### The substitution energy and distance to the site's neighbours of tin-doped crystals

The following table contains the substitution energy and distance to the site's neighbours of 7 tin-doped crystals. None of the values are measured. They were obtained from calculations with SevenNet-l3i5 in SevenNet.

```
crystal    crystal structure                             defect  substitution energy (eV)  mean distance to neighbours (Å)
GaTeCl                     –  Sn-doped, sheet, cell of 36 atoms                      0.65                            2.372
BiSbTe3                    –  Sn-doped, sheet, cell of 20 atoms                      0.08                            3.133
SrCuSb              P6_3/mmc         Sn-doped, cell of 24 atoms                      0.87                            2.592
ZrHfSi2S2               P4mm         Sn-doped, cell of 24 atoms                      4.06                            2.875
PbAs2O6                P-31m         Sn-doped, cell of 27 atoms                     -0.17                            2.082
GaAlAs2                 P3m1         Sn-doped, cell of 36 atoms                      0.73                            2.653
AlInSbAs                P3m1         Sn-doped, cell of 36 atoms                      0.52                            2.763
```

For the crystals listed, the distance to the site's neighbours and the substitution energy appear to vary independently of each other. The defects are neutral, and their energies refer to atoms exchanged with the pure elements.